This table collects maximum gap near the Fermi level, defect formation energy and maximum shift of a host atom for 9 nitrogen vacancies, all obtained from PBE calculations in VASP.

```
crystal	crystal structure	defect	max. gap near the Fermi level (eV)	defect formation energy (eV)	max. shift of a host atom (Å)
GaAlN2	P3m1	N vacancy (next to 1 Al and 3 Ga), cell of 31 atoms	1.79	3.646	0.086
ScGaN2	R-3m	N vacancy, +1% biaxial strain in the (0001) plane, cell of 27 atoms	0.89	3.099	0.066
Sc4InN5	Immm	N vacancy (site 2 of 3), cell of 29 atoms	0.47	2.200	0.143
GaInN2	R3m	N vacancy (next to 3 Ga and 1 In), cell of 27 atoms	1.34	2.138	0.325
Si3Ge3N8	R-3m	N vacancy (next to 3 Ge and 1 Si), cell of 27 atoms	0.96	3.310	0.030
Sc2AlGaN4	R3m	N vacancy (next to 6 Sc), cell of 31 atoms	0.47	3.994	0.051
Sc3AlInN5	Cm	N vacancy (site 3 of 5), cell of 29 atoms	0.66	2.656	0.292
Sc2Al3InN6	Amm2	N vacancy (site 5 of 6), cell of 23 atoms	0.77	2.522	0.674
ScAl3N4	Pmm2	N vacancy (next to 3 Al and 1 Sc), cell of 31 atoms	1.45	4.565	0.105
```

The defect formation energy ranges from 2.138 eV for the N vacancy in GaInN2 to 4.565 eV for the N vacancy in ScAl3N4. The maximum shift of a host atom and the defect formation energy tend to move in opposite directions. Where the maximum shift of a host atom is larger, the defect formation energy is mostly lower. One exception is the N vacancy in ScAl3N4 against the N vacancy in Si3Ge3N8: the N vacancy in ScAl3N4 has the larger maximum shift of a host atom (0.105 Å against 0.030 Å), yet its defect formation energy is higher (4.565 eV against 3.310 eV). Mean defect formation energy: 2.379 eV for the 4 crystals that contain indium, 3.723 eV for the rest. All defects are neutral, and defect energies refer to atoms exchanged with the pure elements.